## Calculated refractive index and mean nearest-neighbour distance of crystals of four elements

The following table contains 11 crystals of four elements. For each, the refractive index and mean nearest-neighbour distance were computed with r2SCAN+D3(BJ) in the unnamed code.

```json
[
  {"crystal": "Al2CuAgS4", "structure": "I-42m", "long-wavelength refractive index": 2.38, "mean nearest-neighbour distance (Å)": 2.30},
  {"crystal": "ScAlGa4N6", "structure": "Cm", "long-wavelength refractive index": 2.32, "mean nearest-neighbour distance (Å)": 1.93},
  {"crystal": "CuSeCN", "structure": "P6_3mc", "long-wavelength refractive index": 2.15, "mean nearest-neighbour distance (Å)": 1.51},
  {"crystal": "Zr2SiGeO8", "structure": "I-4m2", "long-wavelength refractive index": 2.00, "mean nearest-neighbour distance (Å)": 1.75},
  {"crystal": "AlGaAg2O4", "structure": "P-3m1", "long-wavelength refractive index": 2.33, "mean nearest-neighbour distance (Å)": 1.99},
  {"crystal": "YScGaN3", "structure": "P3m1", "long-wavelength refractive index": 2.91, "mean nearest-neighbour distance (Å)": 2.24},
  {"crystal": "LaYAl2O6", "structure": "R32", "long-wavelength refractive index": 2.04, "mean nearest-neighbour distance (Å)": 1.98},
  {"crystal": "YScAlN3", "structure": "P3m1", "long-wavelength refractive index": 2.84, "mean nearest-neighbour distance (Å)": 2.21},
  {"crystal": "Al2GaAg3O6", "structure": "C2/m", "long-wavelength refractive index": 2.32, "mean nearest-neighbour distance (Å)": 1.97},
  {"crystal": "LuYAl2O6", "structure": "Imm2", "long-wavelength refractive index": 1.98, "mean nearest-neighbour distance (Å)": 1.94},
  {"crystal": "As2TeH4C", "structure": "P2_1/c", "long-wavelength refractive index": 2.06, "mean nearest-neighbour distance (Å)": 1.60}
]
```

There is a general tendency for the refractive index to be higher in crystals with a larger mean nearest-neighbour distance. One departure from the trend concerns LuYAl2O6 and CuSeCN. With a mean nearest-neighbour distance of 1.94 Å, LuYAl2O6 lies above CuSeCN at 1.51 Å, but its refractive index, 1.98, is lower than that of CuSeCN, 2.15.

The tendency likewise fails for LaYAl2O6 relative to ScAlGa4N6. With values of 1.98 Å and 1.93 Å, the mean nearest-neighbour distance of LaYAl2O6 is larger, whereas its refractive index (2.04) is lower than that of ScAlGa4N6 (2.32). No crystal in the table exceeds the refractive index of YScGaN3, which is 2.91, and none falls below that of LuYAl2O6, which is 1.98.